Calculated maximum shift of a host atom and outward shift of the neighbours of point defects in crystals that contain titanium

The table below lists the maximum shift of a host atom and outward shift of the neighbours of 10 point defects in crystals that contain titanium. All values were calculated with PBE in the unnamed code.

| crystal | crystal structure | defect | max. shift of a host atom (Å) | mean outward shift of neighbours (Å) |
|---|---|---|---|---|
| Ba3HfTi2O9 | Pmm2 | Ba vacancy (site 2 of 2), cell of 29 atoms | 0.11 | 0.030 |
| La4Ti3O12 | R-3 | La vacancy (6-fold site), cell of 37 atoms | 0.39 | 0.227 |
| ZrTiInN | P-6m2 | In-on-Ti antisite, cell of 32 atoms | 0.14 | 0.106 |
| TiIr2RuO8 | Pmmm | Ir vacancy (site 1 of 2), cell of 23 atoms | 0.21 | 0.144 |
| ZrTi3O8 | C222 | O vacancy (site 2 of 3), cell of 35 atoms | 0.29 | 0.250 |
| Ti2O3 | R-3c | O vacancy, cell of 39 atoms | 0.08 | 0.006 |
| Ti8Mn4Be3Os | Pm-3m | Ti-on-Mn antisite (site 2 of 2), cell of 32 atoms | 0.08 | 0.079 |
| Zr2TiSe6 | – | Zr vacancy, sheet, cell of 35 atoms | 0.11 | -0.027 |
| TiSi | Pnma | Si vacancy, cell of 31 atoms | 0.13 | -0.021 |
| LiTiO2 | I4_1/amd | Li-on-Ti antisite, cell of 32 atoms | 0.18 | 0.061 |

There is a tendency here: a larger outward shift of the neighbours usually goes along with a larger maximum shift of a host atom. Here is one case that does not fit: the outward shift of the neighbours is 0.079 Å for the Ti-on-Mn antisite in Ti8Mn4Be3Os and -0.021 Å for the Si vacancy in TiSi, while the maximum shift of a host atom is 0.08 Å for the Ti-on-Mn antisite in Ti8Mn4Be3Os and 0.13 Å for the Si vacancy in TiSi, so the Ti-on-Mn antisite in Ti8Mn4Be3Os has the smaller maximum shift of a host atom of the two.

A further exception shows up when we compare the O vacancy in Ti2O3 with the Zr vacancy in Zr2TiSe6. Even though the O vacancy in Ti2O3 has the larger outward shift of the neighbours of the two (0.006 Å versus -0.027 Å), the maximum shift of a host atom of the O vacancy in Ti2O3 is smaller, with 0.08 Å while the Zr vacancy in Zr2TiSe6 reaches 0.11 Å. Averaged over the 6 crystals that contain oxygen, the maximum shift of a host atom is 0.21 Å. Over all the others, it is 0.12 Å.